The table lists the calculated density and volume per atom of 13 crystals of space group P4/mmm, obtained at the PBE level with GPAW. No calculation was needed for the mean atomic mass, which followed from each formula.

| crystal | density (g/cm³) | mean atomic mass (u) | volume per atom (Å³) |
|---|---|---|---|
| CuMo | 9.52 | 80 | 13.909 |
| NaHg4As3 | 8.62 | 131 | 25.300 |
| ZrHfSiC | 7.95 | 77 | 16.179 |
| CoPtSi4 | 6.97 | 61 | 14.555 |
| Sr2HfRuO6 | 6.85 | 55 | 13.353 |
| CdPbS2 | 6.66 | 96 | 23.925 |
| V2CN | 5.95 | 32 | 8.916 |
| Ba2TaAlSe6 | 5.91 | 96 | 26.892 |
| TlH2F | 5.53 | 56 | 16.920 |
| Sr3Fe2CuO6 | 5.35 | 45 | 13.804 |
| BaSrTi2Se6 | 5.12 | 79 | 25.767 |
| Sr3ZrTi2O9 | 5.04 | 40 | 13.033 |
| Sr2ScVO6 | 4.78 | 37 | 12.743 |

At one end of the range was Ba2TaAlSe6, with a volume per atom of 26.892 Å³. At the other was V2CN, with 8.916 Å³. Where the volume per atom was larger, the mean atomic mass was usually higher too. The tendency did not hold for TlH2F and CuMo. Although TlH2F had the larger volume per atom, 16.920 Å³ against 13.909 Å³, its mean atomic mass was lower (56 u against 80 u). Although the volume per atom of NaHg4As3 (25.300 Å³) was close to that of BaSrTi2Se6 (25.767 Å³), their mean atomic masses differed markedly, at 131 u and 79 u.